# Calculated volume per atom and density of states near the Fermi level for crystals that contain platinum

The volume per atom and density of states near the Fermi level in the following table were computed in VASP 6.6.1 with MS1, for 6 crystals that contain platinum. The mean atomic mass in the table is not a result of the calculations. It follows directly from the formula.

| crystal | mean atomic mass (u) | volume per atom (Å³) | DOS within 0.2 eV of the Fermi level (states/eV per atom) |
|---|---|---|---|
| Al2PtIr (Heusler) | 110 | 13.82 | 0.591 |
| PtRh2 (Immm) | 134 | 13.98 | 1.388 |
| TaPt6Mo (P-6m2) | 181 | 15.05 | 0.527 |
| PtMo3 (Pm-3n) | 121 | 15.33 | 1.014 |
| Au2Pt (Immm) | 196 | 16.11 | 0.415 |
| SrGa2Pt3 (P6/mmm) | 135 | 18.09 | 0.258 |

Looking down the columns, the crystals with the higher density of states near the Fermi level usually have the smaller volume per atom. PtRh2 and Al2PtIr go against this. The density of states near the Fermi level of PtRh2 is higher (1.388 states/eV per atom against 0.591 states/eV per atom), but its volume per atom is larger than that of Al2PtIr (13.98 Å³ against 13.82 Å³). SrGa2Pt3 has the largest volume per atom in the table, 18.09 Å³, and Al2PtIr the smallest, 13.82 Å³.